# Computed maximum atomic spin moments of crystals that contain manganese

For 10 crystals that contain manganese we calculated the maximum atomic spin moments with optB86b-vdW in VASP, and the table collects the results. The geometry of each crystal comes from an earlier relaxation with PBEsol. Unlike the other columns, the mean atomic mass is fixed by the formula alone.

```
crystal            structure  mean atomic mass (u)  max. spin moment of an atom (μB)
RbMnF3      cubic perovskite                 39.48                              4.47
MnTe                wurtzite                 91.27                              4.27
MnHg2S3                I-4m2                 92.05                              3.97
MnCu2SnTe4             I-42m                101.39                              3.89
MnFePd6               P4/mmm                 93.66                              3.79
MnFePt2                 Pmmm                125.24                              3.36
MnFeCo2Ni4              Pmm2                 57.93                              2.97
BaMn2Si2              I4/mmm                 60.68                              2.48
MnCoSi              P6_3/mmc                 47.32                              2.12
MgMnGe                P4/nmm                 50.62                              1.99
```

The mean atomic mass and the maximum atomic spin moment seem unrelated for these crystals, at least in any way the table makes clear. If you scan the maximum atomic spin moment column, the top value belongs to RbMnF3 with 4.47 μB and the bottom value to MgMnGe with 1.99 μB.